### Computed maximum atomic spin moment, work function and density of states near the Fermi level of films with (111) faces

This table holds the maximum atomic spin moment, work function and density of states near the Fermi level that I calculated for 10 films with (111) faces. The calculations were done with PBEsol in VASP. The crystal structures were relaxed beforehand with PBE.

| crystal | crystal structure | film | max. spin moment of an atom (μB) | work function (eV) | DOS within 0.2 eV of the Fermi level (states/eV per atom) |
|---|---|---|---|---|---|
| Zr2Ir3Ru3(111) | – | 9 Å, Ru at the surface | 0.000 | 4.5 | 1.2 |
| Co2WSi3(111) | – | 12 Å, W at the surface | 0.186 | 4.4 | 0.5 |
| Ti3Ag(111) | Cu3Au type | 4.7 Å | 0.264 | 4.2 | 1.6 |
| Ta9Fe2(111) | – | 10 Å, Fe at the surface | 1.626 | 4.3 | 1.4 |
| Co(111) | fcc | 8.1 Å | 1.742 | 5.1 | 0.8 |
| Fe(111) | bcc | 9.0 Å | 2.841 | 4.0 | 1.1 |
| Fe3Pd(111) | Cu3Au type | 6.5 Å | 2.890 | 4.8 | 1.3 |
| MnBe3B2(111) | – | 11 Å, Mn at the surface | 2.894 | 3.9 | 0.5 |
| Fe3Pt(111) | Cu3Au type | 4.3 Å | 2.920 | 4.9 | 1.3 |
| MnPt3(111) | Cu3Au type | 11.3 Å | 3.963 | 5.3 | 0.9 |

- I obtain almost equal maximum atomic spin moments for Fe3Pd(111) and MnBe3B2(111), 2.890 μB and 2.894 μB, yet a density of states near the Fermi level of 1.3 states/eV per atom for Fe3Pd(111) and 0.5 states/eV per atom for MnBe3B2(111).
- I see no clear relation between the maximum atomic spin moment and the density of states near the Fermi level in this table.
- I separated the 4 crystals that contain iron from the rest. Their mean density of states near the Fermi level is 1.3 states/eV per atom, that of the rest 0.9 states/eV per atom.